Values of Young's modulus, elastic constant C11 and elastic constant C33 are given for 8 crystals that contain gallium. They were obtained from SG4 calculations run in VASP 6.6.1.

| crystal | structure | Young's modulus (GPa) | C11 (GPa) | C33 (GPa) |
|---|---|---|---|---|
| Ga3CuP2S2 | P-4m2 | 109 | 155.8 | 121.81 |
| Ga3CuP2Te2 | P-4m2 | 89 | 123.9 | 102.79 |
| Sc2ZnGa | P4/mmm | 123 | 175.6 | 113.50 |
| Ga3CuP2Se2 | P-4m2 | 98 | 137.9 | 112.04 |
| Ga2TeS2 | I4_1md | 47 | 57.0 | 51.25 |
| Sc2GaAg | P4/mmm | 104 | 162.4 | 116.59 |
| Sc2GaCu | P4/mmm | 121 | 172.3 | 125.64 |
| GaHgSbSe | R3m | 58 | 82.0 | 99.46 |

Sc2GaCu has the highest elastic constant C33 in the table, 125.64 GPa. The lowest is that of Ga2TeS2, 51.25 GPa. The table shows a broad positive relation between Young's modulus and elastic constant C33: a higher Young's modulus usually accompanies a higher elastic constant C33.

An exception is Sc2ZnGa: its Young's modulus is higher than that of Ga3CuP2S2 (123 GPa against 109 GPa), yet its elastic constant C33 is lower (113.50 GPa against 121.81 GPa). For the 3 members that contain scandium, the mean elastic constant C33 is 118.58 GPa. For all other members it is 97.47 GPa.